### Films that contain germanium and their ionisation energy, band gap and electron affinity

We consider here 9 films that contain germanium, whose ionisation energy, band gap and electron affinity were computed with WC in GPAW and are listed in the table that follows. The crystal structures had previously been relaxed with PBE.

| crystal | crystal structure | film | ionisation energy (eV) | band gap (eV) | electron affinity (eV) |
|---|---|---|---|---|---|
| SiGe4(100) | C2/m | 11.6 Å, H-capped | 4.5 | 0.827 | 3.66 |
| GeSn2Te2Se(11-20) | P3m1 | 4.3 Å | 4.7 | 0.996 | 3.75 |
| GeSnN2(010) | Ima2 | 11.7 Å | 4.5 | 0.627 | 3.89 |
| Ge2Sb2Te5(010) | Cm | 12.2 Å | 4.5 | 0.543 | 3.98 |
| Si2GeC(100) | Pmn2_1 | 3.4 Å | 4.9 | 0.804 | 4.05 |
| Ge2N2O(010) | Cmc2_1 | 11.7 Å | 6.6 | 1.766 | 4.80 |
| Si2GeN4(010) | P2_1/m | 7.5 Å | 5.9 | 0.925 | 4.93 |
| Ge3N4(0001) | P6_3/m | 6.2 Å | 6.2 | 1.053 | 5.17 |
| GeO2(010) | Pbcn | 10.8 Å | 7.6 | 1.121 | 6.50 |

Taken as a whole, the table shows the ionisation energy increasing with the electron affinity, albeit not in every case. Compare Ge2Sb2Te5(010) with GeSn2Te2Se(11-20): the electron affinity is larger for Ge2Sb2Te5(010) (3.98 eV, against 3.75 eV), whereas the ionisation energy is lower (4.5 eV, against 4.7 eV).